The table below lists the shear modulus and elastic constant C44 of 16 crystals of three elements. All values were calculated with PET-OMAD-S in UPET.

```json
[
  {"crystal": "NaInS2", "structure": "R-3m", "shear modulus (GPa)": 29, "C44 (GPa)": 26.8},
  {"crystal": "Ta6GaPt", "structure": "Pm-3", "shear modulus (GPa)": 85, "C44 (GPa)": 62.5},
  {"crystal": "MgZnAg2", "structure": "Heusler", "shear modulus (GPa)": 25, "C44 (GPa)": 56.3},
  {"crystal": "HfAlAu", "structure": "half-Heusler", "shear modulus (GPa)": 64, "C44 (GPa)": 72.4},
  {"crystal": "LiInO2", "structure": "I4_1/amd", "shear modulus (GPa)": 65, "C44 (GPa)": 74.2},
  {"crystal": "GePb2C2", "structure": "R3m", "shear modulus (GPa)": 24, "C44 (GPa)": 5.2},
  {"crystal": "TiMo2N", "structure": "P4/nmm", "shear modulus (GPa)": 113, "C44 (GPa)": 98.2},
  {"crystal": "ZrHfN2", "structure": "R-3m", "shear modulus (GPa)": 143, "C44 (GPa)": 192.1},
  {"crystal": "KMgH3", "structure": "cubic perovskite", "shear modulus (GPa)": 32, "C44 (GPa)": 35.2},
  {"crystal": "GeSnSe2", "structure": "P4/mmm", "shear modulus (GPa)": 27, "C44 (GPa)": 14.0},
  {"crystal": "PtRhMo6", "structure": "Pm-3", "shear modulus (GPa)": 92, "C44 (GPa)": 66.6},
  {"crystal": "AlPSe4", "structure": "I-4", "shear modulus (GPa)": 12, "C44 (GPa)": 22.6},
  {"crystal": "Ca4P2O", "structure": "I4/mmm", "shear modulus (GPa)": 46, "C44 (GPa)": 41.1},
  {"crystal": "CaPbTe2", "structure": "P4/mmm", "shear modulus (GPa)": 22, "C44 (GPa)": 11.9},
  {"crystal": "Al3InAg4", "structure": "P-6m2", "shear modulus (GPa)": 21, "C44 (GPa)": 24.5},
  {"crystal": "LaIrSi3", "structure": "I4mm", "shear modulus (GPa)": 54, "C44 (GPa)": 62.8}
]
```

As a rule, where the shear modulus is higher, the elastic constant C44 is higher too. Compare GePb2C2 with AlPSe4: although GePb2C2 has the higher shear modulus, 24 GPa as opposed to 12 GPa, its elastic constant C44 (5.2 GPa) is lower than that of AlPSe4 (22.6 GPa). The tendency is broken by NaInS2 and MgZnAg2 as well. Here the higher shear modulus belongs to NaInS2, 29 GPa as opposed to 25 GPa, whereas the elastic constant C44 is lower for NaInS2 (26.8 GPa) than for MgZnAg2 (56.3 GPa). The shear modulus spans from 12 GPa for AlPSe4 to 143 GPa for ZrHfN2.